The values in the table come from r2SCAN calculations in VASP 6.6.1 and give the density of states near the Fermi level, density and volume per atom of 11 crystals of space group P3m1. The mean atomic mass is given by the formula and is not a calculated result.

<table>
<tr><th>crystal</th><th>DOS within 0.2 eV of the Fermi level (states/eV per atom)</th><th>density (g/cm³)</th><th>volume per atom (Å³)</th><th>mean atomic mass (u)</th></tr>
<tr><td>ZrHfTiN3</td><td>0.34</td><td>8.983</td><td>11.1</td><td>59.9</td></tr>
<tr><td>NbWSi3C5</td><td>0.28</td><td>6.041</td><td>11.6</td><td>42.1</td></tr>
<tr><td>Zr3HfCN3</td><td>0.26</td><td>8.620</td><td>12.2</td><td>63.3</td></tr>
<tr><td>Al3PN2</td><td>0.08</td><td>2.927</td><td>13.2</td><td>23.3</td></tr>
<tr><td>TaNb3Mo2C3</td><td>0.38</td><td>9.394</td><td>13.5</td><td>76.4</td></tr>
<tr><td>Ge5C3</td><td>0.31</td><td>5.304</td><td>15.6</td><td>49.9</td></tr>
<tr><td>AlGa3As3N</td><td>0.06</td><td>4.960</td><td>19.9</td><td>59.4</td></tr>
<tr><td>MgSiAs2</td><td>0.12</td><td>3.501</td><td>24.0</td><td>50.6</td></tr>
<tr><td>MgGeAs2</td><td>0.17</td><td>4.066</td><td>25.2</td><td>61.7</td></tr>
<tr><td>MgSnAs2</td><td>0.07</td><td>4.384</td><td>27.7</td><td>73.2</td></tr>
<tr><td>AlIn3Sb3N</td><td>0.14</td><td>5.463</td><td>28.5</td><td>93.8</td></tr>
</table>

The density of states near the Fermi level is highest for TaNb3Mo2C3, at 0.38 states/eV per atom, and lowest for AlGa3As3N, at 0.06 states/eV per atom. The density of states near the Fermi level and the density largely go together: a higher density of states near the Fermi level usually comes with a higher density. Compared with AlGa3As3N, MgSiAs2 has a higher density of states near the Fermi level, 0.12 states/eV per atom against 0.06 states/eV per atom, but a density that is lower, 3.501 g/cm³ against 4.960 g/cm³. For the crystals that contain carbon, 4 in number, the mean density of states near the Fermi level is 0.31 states/eV per atom, while the remaining crystals average 0.14 states/eV per atom.